I ran PBE calculations in VASP on 16 crystals that contain scandium, and the table below collects their density and volume per atom. The mean atomic mass is not a calculated result. It follows directly from the formula.

```
crystal            density (g/cm³)  mean atomic mass (u)  volume per atom (Å³)
Sc3BN2 (P6mm)                 3.69                    29                 13.03
Sc2F3 (R-3c)                  3.36                    29                 14.51
ScAl3P2 (P6/mmm)              3.05                    31                 17.06
ScAl2P3 (P-4m2)               3.17                    32                 16.73
LiSc2 (R-3m)                  2.35                    32                 22.82
ScSi3 (Pm-3n)                 3.30                    32                 16.27
ScSi2 (P4/mmm)                2.77                    34                 20.18
Sc5Al (P4/mmm)                3.02                    42                 23.04
Sc4AlAs (F-43m)               3.52                    47                 22.12
ScGaS (P4/nmm)                4.45                    49                 18.24
Sc2Cu3 (P-3m1)                4.95                    56                 18.84
CsSc3Fe (Pm-3m)               4.00                    65                 26.88
ScTiSe3 (Cmmm)                3.75                    66                 29.18
Sc2GaBiO2 (P-6m2)             4.81                    67                 23.06
Sc3Te2 (Pm-3m)                4.27                    78                 30.31
Sc2Ta3O (P-4m2)              10.09                   108                 17.80
```

On the whole, the mean atomic mass follows the volume per atom: a larger volume per atom mostly comes with a higher mean atomic mass. I note an exception in Sc5Al and Sc2Ta3O. The volume per atom is 23.04 Å³ for Sc5Al and 17.80 Å³ for Sc2Ta3O, and the mean atomic mass is 42 u and 108 u, so the mean atomic mass of Sc5Al is lower. With volumes per atom of 22.82 Å³ and 23.06 Å³, LiSc2 and Sc2GaBiO2 are almost alike. Their mean atomic masses, 32 u and 67 u, are not. For volume per atom, the range runs from 13.03 Å³ for Sc3BN2 up to 30.31 Å³ for Sc3Te2. Volumes from PBE are usually slightly larger than measured ones, which makes the densities slightly too low.